Distance to the site's neighbours and change in volume per atom of point defects in crystals that contain silicon from calculation

We calculated the distance to the site's neighbours and change in volume per atom of 17 point defects in crystals that contain silicon with r2SCAN, using VASP, and collect the results in the table below.

```json
[
  {"crystal": "HfSiO4", "crystal structure": "I4_1/amd", "defect": "Cd-doped, cell of 36 atoms", "mean distance to neighbours (Å)": 2.3165, "change in volume (%)": 1.874},
  {"crystal": "Si7Ge6C", "crystal structure": "R3", "defect": "Ga-doped, cell of 28 atoms", "mean distance to neighbours (Å)": 2.4064, "change in volume (%)": 0.439},
  {"crystal": "NbSiC2", "crystal structure": "P3m1", "defect": "Zr-doped, cell of 36 atoms", "mean distance to neighbours (Å)": 2.1721, "change in volume (%)": 0.919},
  {"crystal": "LaIrSi3", "crystal structure": "I4mm", "defect": "16.7% Al", "mean distance to neighbours (Å)": 2.6419, "change in volume (%)": 1.679},
  {"crystal": "SiSn", "crystal structure": "Imm2", "defect": "Mg-doped, cell of 30 atoms", "mean distance to neighbours (Å)": 2.7215, "change in volume (%)": 1.583},
  {"crystal": "Si6SnC7", "crystal structure": "R3m", "defect": "16.7% Ga", "mean distance to neighbours (Å)": 2.0167, "change in volume (%)": 2.513},
  {"crystal": "Si3N4", "crystal structure": "P6_3/m", "defect": "6.25% C", "mean distance to neighbours (Å)": 1.8144, "change in volume (%)": 1.454},
  {"crystal": "CoSi", "crystal structure": "CsCl type", "defect": "12.5% Zn", "mean distance to neighbours (Å)": 2.4777, "change in volume (%)": 2.830},
  {"crystal": "SiO2", "crystal structure": "I-42d", "defect": "Bi-doped, cell of 48 atoms", "mean distance to neighbours (Å)": 2.1023, "change in volume (%)": 2.971},
  {"crystal": "Si5C", "crystal structure": "P-6m2", "defect": "3.33% B", "mean distance to neighbours (Å)": 1.6917, "change in volume (%)": -3.130},
  {"crystal": "Al2SiO5", "crystal structure": "Pnma", "defect": "Cr-doped, cell of 32 atoms", "mean distance to neighbours (Å)": 1.7639, "change in volume (%)": 1.796},
  {"crystal": "TaWSi2C4", "crystal structure": "P3m1", "defect": "B-doped, cell of 32 atoms", "mean distance to neighbours (Å)": 2.0268, "change in volume (%)": 1.038},
  {"crystal": "Si3Sn5", "crystal structure": "Cm", "defect": "5% C", "mean distance to neighbours (Å)": 2.3111, "change in volume (%)": -4.568},
  {"crystal": "SiGe7", "crystal structure": "P3m1", "defect": "In-doped, cell of 32 atoms", "mean distance to neighbours (Å)": 2.5645, "change in volume (%)": 1.879},
  {"crystal": "Si3Ge3N8", "crystal structure": "P-6", "defect": "6.25% O", "mean distance to neighbours (Å)": 1.9212, "change in volume (%)": 1.735},
  {"crystal": "MoSi", "crystal structure": "P2_13", "defect": "12.5% Ga", "mean distance to neighbours (Å)": 2.8138, "change in volume (%)": 1.160},
  {"crystal": "Si", "crystal structure": "Ia-3", "defect": "6.25% Bi", "mean distance to neighbours (Å)": 2.7073, "change in volume (%)": 5.219}
]
```

No systematic correlation between the change in volume per atom and the distance to the site's neighbours is apparent in these data. Of all entries, the distance to the site's neighbours is largest for MoSi with 12.5% Ga, at 2.8138 Å, and smallest for Si5C with 3.33% B, at 1.6917 Å.